### Table of minimum direct gaps for crystals of three elements

We calculated the minimum direct gaps of 16 crystals of three elements with PW91, using GPAW. The table collects the results. The geometries come from an earlier relaxation with PBE, not from the method used for the values. The mean atomic mass is not a calculated result. It follows from the formula.

| crystal | structure | minimum direct gap (eV) | mean atomic mass (u) |
|---|---|---|---|
| CaCN2 | R-3m | 4.369 | 20.0 |
| TiSiO4 | C222_1 | 3.826 | 23.3 |
| BAsO4 | I-4 | 4.807 | 25.0 |
| SiGeO4 | R-3m | 3.650 | 27.5 |
| SiGeO4 | P-6m2 | 3.955 | 27.5 |
| Si2SnO6 | C2 | 3.434 | 30.1 |
| Na4BrCl3 | I4/mmm | 4.730 | 34.8 |
| Sn2CO6 | C222 | 1.662 | 38.4 |
| Si2SnS6 | C2 | 1.533 | 40.8 |
| Mg2TeS | Cm | 1.839 | 52.1 |
| GaB2As3 | Imm2 | 0.827 | 52.7 |
| LiBiO3 | R-3c | 0.494 | 52.8 |
| WSnO5 | Pm | 1.049 | 54.6 |
| CaMg2Bi2 | P-3m1 | 0.535 | 101.3 |
| NbTl3Se4 | I-43m | 2.091 | 127.7 |
| TlAgTe | Pnma | 0.659 | 146.6 |

The minimum direct gap ranges from 0.494 eV for LiBiO3 up to 4.807 eV for BAsO4. Crystals with a higher mean atomic mass mostly have a smaller minimum direct gap. GaB2As3 and NbTl3Se4 are one counterexample. The mean atomic mass of NbTl3Se4 (127.7 u) is higher than that of GaB2As3 (52.7 u), but the minimum direct gap of NbTl3Se4 (2.091 eV) is larger than that of GaB2As3 (0.827 eV).